**Computed values for films with (110) faces: work function and maximum atomic spin moment**

What follows is a table of 10 films with (110) faces. The work function and maximum atomic spin moment given for each were calculated in GPAW 26.7.0 with PBEsol.

\begin{tabular}{lrrrr}
\hline
crystal & crystal structure & film & work function (eV) & max. spin moment of an atom (μB) \\
\hline
MnFe3(110) & P4/mmm & 7.8 Å & 5.0 & 2.448 \\
Nb2CrFe(110) & P4/mmm & 8.6 Å & 4.5 & 1.186 \\
Co5Cu2(110) & – & 9 Å, Cu at the surface & 4.7 & 1.664 \\
VPtSi(110) & half-Heusler & 8.2 Å & 4.6 & 1.621 \\
TiCo(110) & CsCl type & 16.6 Å & 4.2 & 0.738 \\
VFe(110) & CsCl type & 16.1 Å & 4.6 & 0.964 \\
Mn2CoPd(110) & P4/mmm & 8.3 Å & 4.7 & 3.557 \\
FeNi3B2(110) & Fmm2 & 7.2 Å & 4.8 & 2.480 \\
Co2Ag(110) & I4/mmm & 5.7 Å & 4.7 & 1.825 \\
FePt(110) & P4/mmm & 11.4 Å & 5.0 & 3.013 \\
\hline
\end{tabular}

- As a broad tendency, the crystals with the larger maximum atomic spin moment are also those with the larger work function, but the tendency admits exceptions.
- Exceptions exist, and Mn2CoPd(110) and MnFe3(110) provide one. Although Mn2CoPd(110) has the larger maximum atomic spin moment of the two, 3.557 μB against 2.448 μB, its work function of 4.7 eV is smaller than that of MnFe3(110), 5.0 eV.
- Of all the crystals in the table, Mn2CoPd(110) has the largest maximum atomic spin moment, 3.557 μB, and TiCo(110) the smallest, 0.738 μB.